Shear modulus, elastic constant C33 and volume per atom of crystals of three elements

Calculated data: shear modulus, elastic constant C33 and volume per atom of 17 crystals of three elements. Method: PET-OMat-S. Program: UPET.

| crystal | structure | shear modulus (GPa) | C33 (GPa) | volume per atom (Å³) |
|---|---|---|---|---|
| Pt2WMo | P4/mmm | 138.30 | 435 | 15.480 |
| ZrTaN2 | P-3m1 | 134.30 | 498 | 11.771 |
| Hf2Ta3N5 | R-3m | 85.43 | 338 | 11.114 |
| Mn2Ni3O5 | R-3m | 83.82 | 282 | 10.214 |
| CoNiPt2 | I-4m2 | 78.31 | 276 | 13.410 |
| Fe2Co3Ni2 | I4mm | 64.03 | 253 | 11.080 |
| MnNiPt | P3m1 | 54.46 | 268 | 13.624 |
| Ti2NiW | P4/mmm | 52.06 | 247 | 14.874 |
| Zr3Hf2Pb | P-6m2 | 43.89 | 186 | 23.587 |
| Hf3Si3N8 | P-6 | 43.26 | 312 | 13.670 |
| Ga4SbP3 | P6_3mc | 41.17 | 147 | 22.942 |
| Ga3InAs4 | P3m1 | 32.26 | 121 | 25.282 |
| Cd5Se2S3 | I-4m2 | 16.85 | 62 | 27.597 |
| V3Al3P8 | R3 | 12.41 | 61 | 22.101 |
| MgCd2Te3 | P3m1 | 12.37 | 57 | 35.728 |
| Mn3HgTe4 | P-3m1 | 7.98 | 14 | 26.876 |
| LiAuI2 | R3m | 6.24 | 30 | 33.985 |

A larger volume per atom mostly goes with a lower shear modulus in this table. Pt2WMo goes against this: its volume per atom is larger than that of Fe2Co3Ni2 (15.480 Å³ against 11.080 Å³), yet its shear modulus is higher (138.30 GPa against 64.03 GPa). Mean volume per atom: 12.640 Å³ for the 5 crystals that contain nickel, 22.511 Å³ for the rest.